Computed lattice parameter b, volume per atom and lattice parameter c for crystals of space group Fmm2 that contain fluorine

The table below lists the lattice parameter b, volume per atom and lattice parameter c of 6 crystals of space group Fmm2 that contain fluorine, calculated with PBEsol in the unnamed plane-wave code.

```
crystal      b (Å)  volume per atom (Å³)   c (Å)
Cs2PtH3F3    9.142                  18.8   8.802
Cs2PtCl3F3  10.203                  25.6   9.757
Cd3BrCl3F2  10.986                  27.4  10.629
Cs2PtBr3F3  10.521                  28.4  10.216
Cd3Br3ClF2  10.881                  28.8  11.252
Cs2PtI3F3   11.276                  32.5  11.672
```

In most cases a crystal with a larger lattice parameter c than another also has a larger lattice parameter b. Not every pair follows this. For Cd3Br3ClF2 and Cd3BrCl3F2 the lattice parameter c is 11.252 Å and 10.629 Å, and the lattice parameter b is 10.881 Å and 10.986 Å, so Cd3Br3ClF2 has the larger lattice parameter c but the smaller lattice parameter b.